For this part of the report, 10 crystals of space group P4/mmm that contain selenium were calculated with PBEsol in Quantum ESPRESSO 7.5, and their volume per atom and density are given in the table. No calculation was needed for the mean atomic mass, as it was obtained from the formula of each crystal.

| crystal | volume per atom (Å³) | density (g/cm³) | mean atomic mass (u) |
|---|---|---|---|
| VPbSeO2 | 15.41 | 8.0 | 73.82 |
| Zn3CdTe3Se | 22.78 | 7.0 | 96.29 |
| Na4SeS | 24.45 | 2.3 | 33.83 |
| CdPbSe2 | 25.39 | 7.8 | 119.39 |
| SrMgSe2 | 25.64 | 4.4 | 67.47 |
| MgHg3Te3Se | 25.89 | 8.7 | 135.98 |
| La2SeS | 25.90 | 6.2 | 97.21 |
| HgSnTeSe | 26.67 | 8.2 | 131.47 |
| Pb4Se3S | 27.50 | 8.3 | 137.22 |
| Pb2TeSe | 30.87 | 8.3 | 155.24 |

Crystals with a larger volume per atom tended to have a higher mean atomic mass as well. The trend was broken by Na4SeS and VPbSeO2: although the volume per atom of Na4SeS (24.45 Å³) was larger than that of VPbSeO2 (15.41 Å³), its mean atomic mass (33.83 u) was lower than that of VPbSeO2 (73.82 u).

At the top end, the volume per atom of Pb2TeSe was 30.87 Å³. At the bottom end was VPbSeO2, with a volume per atom of 15.41 Å³. SrMgSe2 (25.64 Å³) and MgHg3Te3Se (25.89 Å³) were nearly matched in volume per atom, but not in mean atomic mass, where SrMgSe2 had 67.47 u and MgHg3Te3Se had 135.98 u.